This page collects the band gaps of 6 crystals of space group P4/mmm, as calculated with PBEsol+SOC in GPAW 26.7.0. For the structures, we used geometries relaxed with PBEsol. The column for mean atomic mass is derived from the formula alone and is not a calculated result.

\begin{tabular}{lrr}
\hline
crystal & band gap (eV) & mean atomic mass (u) \\
\hline
SrLi4Se2Cl2 & 2.83 & 38.2 \\
SrLi4Se2Br2 & 2.53 & 48.1 \\
SrLi4Se2I2 & 1.93 & 58.6 \\
SrCa & 0.00 & 63.8 \\
CaLa & 0.00 & 89.5 \\
TaCo2Ir & 0.00 & 122.8 \\
\hline
\end{tabular}

The mean atomic mass and the band gap run roughly against each other in this table, in that a higher mean atomic mass usually comes with a smaller band gap. In SrLi4Se2Cl2 2.83 eV, SrLi4Se2Br2 2.53 eV, SrLi4Se2I2 1.93 eV, where only one element moves down its group of the periodic table, the band gap goes down each time. Of the crystals in the table, 3 contain selenium. Their mean band gap is 2.43 eV, while that of the others is 0.00 eV.